The table lists the band gaps of 12 crystals of space group P3m1, calculated with HSE06@PBE in GPAW 26.7.0. The calculations used crystal structures relaxed with PBE. The column of mean atomic mass is derived from the formula of each crystal rather than calculated.

| crystal | mean atomic mass (u) | band gap (eV) |
|---|---|---|
| Ge2SnTe2Se | 100 | 0.774 |
| Zn3Cd2Hg3S8 | 80 | 1.157 |
| CaZnO2 | 34 | 3.119 |
| Mg4GeSnO8 | 30 | 4.244 |
| Zn2Cd3HgSe6 | 95 | 0.924 |
| YAl5N6 | 26 | 3.671 |
| MgBeO2 | 16 | 6.131 |
| HfSi4C5 | 35 | 1.863 |
| Zn3HgSe2S2 | 77 | 0.961 |
| Al2SbAs | 63 | 0.864 |
| AlGa7N8 | 39 | 3.216 |
| CsAu3SbCl | 147 | 1.131 |

There is a tendency for the band gap to be smaller in crystals whose mean atomic mass is higher. CsAu3SbCl has a higher mean atomic mass than Al2SbAs (147 u against 63 u), but its band gap is larger (1.131 eV against 0.864 eV). Of the crystals in the table, 3 contain oxygen. Their mean band gap is 4.498 eV, while that of the others is 1.618 eV. The largest band gap in the table is that of MgBeO2, 6.131 eV, and the smallest is that of Ge2SnTe2Se, 0.774 eV.